Table of calculated change in volume per atom and substitution energy for titanium-doped crystals

The table below lists the change in volume per atom and substitution energy of 6 titanium-doped crystals, calculated with r2SCAN+D3(BJ) in VASP 6.6.1.

```
crystal     crystal structure                      defect  change in volume (%)  substitution energy (eV)
Zr2HfS6                 P-3m1  Ti-doped, cell of 36 atoms                 −1.14                      1.21
HfTaTe4                 P-3m1  Ti-doped, cell of 24 atoms                 −1.41                      0.38
Ta2Se                  P4/nmm  Ti-doped, cell of 24 atoms                 −0.48                     −1.22
ZrHfTe2Se2              P-3m1  Ti-doped, cell of 24 atoms                 −1.46                      0.47
ZrSe2               CdI2 type  Ti-doped, cell of 27 atoms                 −1.47                      1.01
PtSe2               CdI2 type  Ti-doped, cell of 27 atoms                  3.41                     −1.87
```

The substitution energy ranges from −1.87 eV for Ti-doped PtSe2 to 1.21 eV for Ti-doped Zr2HfS6. Crystals with a larger change in volume per atom tend to have a lower substitution energy, although the relation is not strict. Not every pair follows the trend, however. Ti-doped Zr2HfS6 has a larger change in volume per atom than Ti-doped ZrHfTe2Se2, with −1.14 % compared with −1.46 %, but its substitution energy of 1.21 eV is higher than the 0.47 eV of Ti-doped ZrHfTe2Se2. Dividing the table into the 3 crystals that contain zirconium and the remainder gives mean substitution energies of 0.90 eV and −0.90 eV, respectively. Only neutral defects are considered, and the energies refer to exchange of atoms with the pure elements.